For 8 crystals that contain magnesium, the mean nearest-neighbour distance and elastic constant C13 were calculated with the unnamed code at the r2SCAN+rVV10 level. The results are given in the table.

```
crystal    structure  mean nearest-neighbour distance (Å)  C13 (GPa)
MgCoO3           R-3                               1.8825      114.1
MgTiO3           R3c                               1.8872      102.8
MgZnGe2O6         R3                               1.8908       97.9
Mg2ZrTiO6     P4/mmm                               2.1011       94.2
MgGeO3           R-3                               1.8904       90.5
MgPbO3           R3c                               2.0631       81.7
MgSiP2         I-42d                               2.3218       67.9
BaMg4Si3      P4/mmm                               2.7653       28.0
```

A tendency is observed for the elastic constant C13 to be lower where the mean nearest-neighbour distance is larger. Not every pair fits. For MgZnGe2O6 the mean nearest-neighbour distance is 1.8908 Å and the elastic constant C13 is 97.9 GPa. For MgGeO3 they are 1.8904 Å and 90.5 GPa. The elastic constant C13 of MgZnGe2O6 is higher, although its mean nearest-neighbour distance is larger. Among the crystals listed, the elastic constant C13 is highest for MgCoO3, at 114.1 GPa, and lowest for BaMg4Si3, at 28.0 GPa.